The table below lists the electronic permittivity, maximum zone-centre phonon frequency without LO shift and static permittivity of 9 crystals that contain hydrogen, all calculated with PBEsol in VASP.

| crystal | electronic relative permittivity | max. phonon at Γ, no LO shift (cm⁻¹) | static relative permittivity |
|---|---|---|---|
| InH3O3 (P6_3/m) | 3.3 | 3548.68 | 7 |
| NaBH4 (F-43m) | 2.7 | 2392.23 | 8 |
| K2PtH6 (Fm-3m) | 2.9 | 2108.35 | 6 |
| Rb2PtH6 (Fm-3m) | 2.8 | 2106.21 | 6 |
| NaCuH2Se2 (C2) | 4.2 | 2103.23 | 8 |
| CaMgFeH6 (F-43m) | 5.4 | 1807.36 | 15 |
| Mg3H2Cl4 (I4/mmm) | 2.8 | 1672.71 | 9 |
| AgH (wurtzite) | 10.8 | 1008.66 | 12 |
| Li4HN (I4_1/a) | 5.4 | 901.82 | 12 |

If you plot the maximum zone-centre phonon frequency without LO shift against the static permittivity, most points follow a falling trend, so a higher static permittivity usually means a lower maximum zone-centre phonon frequency without LO shift. Not every pair follows the trend. Compare NaBH4 and Rb2PtH6: the static permittivity is 8 for NaBH4 and 6 for Rb2PtH6, while the maximum zone-centre phonon frequency without LO shift is 2392.23 cm⁻¹ and 2106.21 cm⁻¹, so here the maximum zone-centre phonon frequency without LO shift is higher for the crystal whose static permittivity is higher. Of all the crystals here, InH3O3 has the highest maximum zone-centre phonon frequency without LO shift (3548.68 cm⁻¹), while Li4HN has the lowest (901.82 cm⁻¹).